**Table of work function and density of states near the Fermi level for films that contain bismuth**

For 14 films that contain bismuth, the work function and density of states near the Fermi level listed here were obtained from calculations with PBE, carried out in CP2K. All structures used here were first relaxed with PBEsol.

<table>
<tr><th>crystal</th><th>crystal structure</th><th>film</th><th>work function (eV)</th><th>DOS within 0.2 eV of the Fermi level (states/eV per atom)</th></tr>
<tr><td>PtBi2(001)</td><td>Pa-3</td><td>10.1 Å</td><td>4.14</td><td>0.42</td></tr>
<tr><td>PdBi(10-10)</td><td>NiAs type</td><td>11.1 Å</td><td>4.21</td><td>0.61</td></tr>
<tr><td>PdBi2(010)</td><td>C2/m</td><td>8.5 Å</td><td>4.29</td><td>0.49</td></tr>
<tr><td>NaYBi(001)</td><td>I4/mmm</td><td>8.3 Å</td><td>3.12</td><td>0.59</td></tr>
<tr><td>La2BiSb(11-20)</td><td>R-3m</td><td>6.9 Å</td><td>3.47</td><td>0.52</td></tr>
<tr><td>Pt2Bi3Sb(0001)</td><td>R-3</td><td>11.9 Å</td><td>4.08</td><td>0.60</td></tr>
<tr><td>Zr2GaBi(010)</td><td>Amm2</td><td>3.9 Å</td><td>4.00</td><td>1.27</td></tr>
<tr><td>Ni2BiAs(11-20)</td><td>P-6m2</td><td>7.6 Å</td><td>4.54</td><td>0.64</td></tr>
<tr><td>TiAlBi2O6(11-20)</td><td>R-3</td><td>8.3 Å</td><td>4.21</td><td>0.16</td></tr>
<tr><td>Lu2BiP(11-20)</td><td>R-3m</td><td>8.0 Å</td><td>3.91</td><td>0.29</td></tr>
<tr><td>NiBi(10-10)</td><td>NiAs type</td><td>3.6 Å</td><td>4.52</td><td>1.32</td></tr>
<tr><td>In2Ni3Bi2(001)</td><td>C2/m</td><td>5.1 Å</td><td>4.09</td><td>0.79</td></tr>
<tr><td>AlGa2Bi3(100)</td><td>I-4m2</td><td>6.7 Å</td><td>4.37</td><td>0.18</td></tr>
<tr><td>In3Ni5Bi2(10-10)</td><td>–</td><td>8 Å, Bi at the surface</td><td>4.25</td><td>0.72</td></tr>
</table>

The density of states near the Fermi level and the work function do not appear to be related in any systematic way here. NaYBi(001) and Pt2Bi3Sb(0001) have nearly the same density of states near the Fermi level (0.59 states/eV per atom and 0.60 states/eV per atom) but clearly different values of work function (3.12 eV and 4.08 eV).